**Computed volume per atom, effective electron mass and density across crystals of space group Imm2**

This table brings together the volume per atom, effective electron mass and density of 13 crystals of space group Imm2. The numbers come from calculations with r2SCAN+D3(BJ)-ATM in the unnamed plane-wave code. Unlike the other columns, the mean atomic mass is taken straight from the formula.

```
crystal,volume per atom (Å³),electron mass (mₑ),density (g/cm³),mean atomic mass (u)
Ga5SbAs4,23.61,0.05,5.4,77.0
Mg2Zn2CdTe5,31.45,0.15,4.9,93.0
Mg2Zn2CdSe5,24.97,0.16,4.6,68.7
MgZn4S5,19.93,0.21,3.7,44.6
MgZn4S3O2,16.14,0.22,4.3,41.4
MgZn4O5,11.71,0.24,5.2,36.6
Mg2Zn2CdS5,21.63,0.24,3.5,45.2
Mg2Zn2CdO5,12.52,0.28,4.9,37.2
Mg2Zn2SiSnO8,10.44,0.31,5.2,32.4
Al5SbAs4,23.82,0.32,3.9,55.6
HfSiGeSnO8,10.39,0.33,7.0,43.8
YScInN3,12.82,0.42,6.3,48.5
AlB3N4,10.43,0.74,2.3,14.4
```

The largest effective electron mass belongs to AlB3N4 and the smallest effective electron mass to Ga5SbAs4, with 0.74 mₑ and 0.05 mₑ respectively. The volume per atom and the effective electron mass pull in opposite directions. A larger volume per atom usually means a smaller effective electron mass. Compare Al5SbAs4 with MgZn4S3O2: the volume per atom is larger for Al5SbAs4 (23.82 Å³ against 16.14 Å³), while the effective electron mass is larger (0.32 mₑ against 0.22 mₑ).